Volume per atom, density and effective hole mass of crystals that contain phosphorus

Using VASP 6.6.1 with SCAN, we computed the volume per atom, density and effective hole mass of 11 crystals that contain phosphorus. The table summarizes the results.

| crystal | volume per atom (Å³) | density (g/cm³) | hole mass (mₑ) |
|---|---|---|---|
| AlIn2SbP2 (Imm2) | 26.509 | 4.60 | 0.15 |
| Al6Sb3As2P (P31m) | 25.524 | 3.84 | 0.26 |
| InP (zinc blende) | 25.488 | 4.75 | 0.16 |
| AlInAsP (P3m1) | 24.076 | 4.27 | 0.22 |
| Al2InAsP2 (I-4m2) | 22.773 | 3.71 | 0.28 |
| Al4As3P (P-43m) | 22.185 | 3.40 | 0.28 |
| Al4InP5 (R3m) | 21.372 | 2.93 | 0.39 |
| GaP (zinc blende) | 20.280 | 4.12 | 0.22 |
| Al6As3P2N (P31m) | 19.337 | 3.31 | 0.34 |
| Al2BP3 (P3m1) | 17.486 | 2.50 | 0.35 |
| GaB2PN2 (P3m1) | 9.720 | 4.28 | 0.37 |

Crystals with a larger effective hole mass tend to have a smaller volume per atom. Compare Al2InAsP2 and GaP: Al2InAsP2 has the larger effective hole mass, 0.28 mₑ against 0.22 mₑ, yet its volume per atom of 22.773 Å³ is larger than the 20.280 Å³ found for GaP. In this set, the effective hole mass is largest for Al4InP5 (0.39 mₑ) and smallest for AlIn2SbP2 (0.15 mₑ).